# Calculated lattice parameter a and density of crystals of space group Fd-3m

Please find below the lattice parameter a and density of 15 crystals of space group Fd-3m, which I calculated with WC in Quantum ESPRESSO 7.5.

| crystal | a (Å) | density (g/cm³) |
|---|---|---|
| LiAl | 6.33 | 1.78 |
| TiO2 | 8.34 | 1.83 |
| CO2 | 6.31 | 2.32 |
| KAlO2 | 8.02 | 2.52 |
| SnO2 | 8.88 | 2.86 |
| RbAlO2 | 8.06 | 3.67 |
| Si3N4 | 7.76 | 3.99 |
| CsAlO2 | 8.12 | 4.76 |
| Zr3N4 | 9.10 | 5.82 |
| Ge3N4 | 8.25 | 6.49 |
| Sn3N4 | 9.08 | 7.31 |
| Cu | 6.61 | 8.78 |
| Co | 6.41 | 8.90 |
| Hf3N4 | 9.01 | 10.75 |
| Pd | 7.20 | 11.35 |

I see no clear relation between the density and the lattice parameter a in this table. At 11.35 g/cm³, the density of Pd is the highest in the table. That of LiAl, at 1.78 g/cm³, is the lowest.